Calculated change in volume per atom, distance to the site's neighbours and density of states near the Fermi level for point defects in crystals that contain silicon

Listed are 8 point defects in crystals that contain silicon with their change in volume per atom, distance to the site's neighbours and density of states near the Fermi level, all calculated with r2SCAN as implemented in the unnamed plane-wave code.

```
crystal	crystal structure	defect	change in volume (%)	mean distance to neighbours (Å)	DOS within 0.4 eV of the Fermi level (states/eV per atom)
TiCoSi	P-62m	Fe-doped, cell of 27 atoms	0.081	2.61	0.613
HfNi2Si2	I4/mmm	W-doped, cell of 45 atoms	-1.030	2.93	0.504
Zr5Si3	P6_3/mcm	Sn-doped, cell of 32 atoms	1.551	3.01	0.494
BaSi2	CdI2 type	11.1% Ta	-3.356	2.76	0.407
Co3NiSi8	Cmmm	Fe-doped, cell of 24 atoms	0.199	2.29	0.308
Pd4SiGe3	P2_1/m	12.5% Au	2.063	2.80	0.295
PtSi	Pnma	12.5% Pb	6.010	2.83	0.246
Pd2PtIrSi4	Pm	12.5% Cd	1.819	2.76	0.229
```

In general, the change in volume per atom is smaller where the density of states near the Fermi level is higher. Fe-doped TiCoSi and BaSi2 with 11.1% Ta go against this tendency: Fe-doped TiCoSi has the higher density of states near the Fermi level (0.613 states/eV per atom against 0.407 states/eV per atom), yet its change in volume per atom is larger (0.081 % against -3.356 %). Among these crystals, the highest density of states near the Fermi level belongs to Fe-doped TiCoSi and the lowest density of states near the Fermi level to Pd2PtIrSi4 with 12.5% Cd.